## Worked example with sheets that contain tellurium and their energy above the bulk and layer spacing

Each row of the table below is one of 14 sheets that contain tellurium. The columns give the energy above the bulk and layer spacing, which we calculated with PET-MAD-S 1.6+D3(BJ) in UPET.

```
crystal	form	energy above the bulk (J/m²)	layer spacing (Å)
Bi5SbTe9	2 layers	0.331	10.601
BiSbTe3	3 layers	0.350	10.550
ScBi2SbTe6	2 layers	0.346	10.387
LaScTe3	2 layers	0.272	10.376
Sb2Te2S	3 layers	0.419	9.924
Bi2TeSe2	2 layers	0.346	9.893
BiSb3Te2Se4	2 layers	0.337	9.821
In2TeSe	3 layers	0.284	8.613
AlGaTe2	3 layers	0.262	8.496
GaTlTeSe	4 layers	0.331	8.272
HgPbTe2	2 layers	0.241	8.170
ZnPbTeSe	2 layers	0.277	8.143
ZrTe5	3 layers	0.290	7.314
W3TeS5	2 layers	0.471	6.494
```

The highest energy above the bulk in the table belonged to W3TeS5, with 0.471 J/m², and the lowest to HgPbTe2, with 0.241 J/m². We looked for a trend between the layer spacing and the energy above the bulk and did not find one in this table.